### Table of crystals of space group I-4 with mean nearest-neighbour distance and density

Below are mean nearest-neighbour distance and density for 15 crystals of space group I-4. All numbers come from our own PET-OMat-S calculations in UPET.

| crystal | mean nearest-neighbour distance (Å) | density (g/cm³) |
|---|---|---|
| ScAl2InN4 | 1.97 | 4.38 |
| Al2CuAuTe4 | 2.64 | 5.83 |
| K2BaGeO4 | 2.13 | 3.47 |
| Zr2HfSiO8 | 1.89 | 6.58 |
| BaFeSnTe4 | 2.82 | 5.20 |
| GaCuSiSe4 | 2.36 | 4.71 |
| SiGeSn2O8 | 1.80 | 6.16 |
| AlInCu2Se4 | 2.46 | 5.12 |
| In2HgTe4 | 2.86 | 5.95 |
| Al2CdSe4 | 2.46 | 4.26 |
| Zn4HgTe5 | 2.70 | 5.92 |
| InAgAuBSe4 | 2.31 | 6.46 |
| MgZnCd2Te4 | 2.75 | 5.03 |
| Ga4SbAsP2 | 2.44 | 4.72 |
| GaInCu2S4 | 2.34 | 4.48 |

The density is highest for Zr2HfSiO8 (6.58 g/cm³) and lowest for K2BaGeO4 (3.47 g/cm³). Comparing the mean nearest-neighbour distance with the density across the table reveals no clear pattern. InAgAuBSe4 and GaInCu2S4 have nearly the same mean nearest-neighbour distance (2.31 Å and 2.34 Å), but their density differs clearly: 6.46 g/cm³ against 4.48 g/cm³. These results do not settle whether all the crystals can be made. A few of them exist only on paper.